The table lists longitudinal speed of sound and Poisson's ratio for 9 crystals of three elements. All values were calculated with PET-OMAD-S in UPET 0.3.1.

| crystal | structure | longitudinal speed of sound (km/s) | Poisson's ratio |
|---|---|---|---|
| CdCN2 | R-3m | 5.00 | 0.3918 |
| ZrSiO4 | I4_1/a | 8.53 | 0.3029 |
| TiCoSi | Pnma | 7.16 | 0.2752 |
| AlIn3As4 | P-43m | 4.22 | 0.2974 |
| AlB5N6 | P31m | 14.02 | 0.1801 |
| La2SbAs | P4/mmm | 3.71 | 0.4141 |
| Hf4CN2 | Cmme | 5.30 | 0.2542 |
| MgHg2S3 | Pmn2_1 | 3.61 | 0.3761 |
| AlWMo2 | P4_2/mmc | 6.09 | 0.2615 |

In most cases, the crystal with the higher Poisson's ratio has the lower longitudinal speed of sound. ZrSiO4 and Hf4CN2 go against this tendency. ZrSiO4 has the higher Poisson's ratio of the two (0.3029 against 0.2542). Yet its longitudinal speed of sound is higher: 8.53 km/s against 5.30 km/s. ZrSiO4 and AlIn3As4 are close in Poisson's ratio (0.3029, 0.2974) but not in longitudinal speed of sound (8.53 km/s, 4.22 km/s).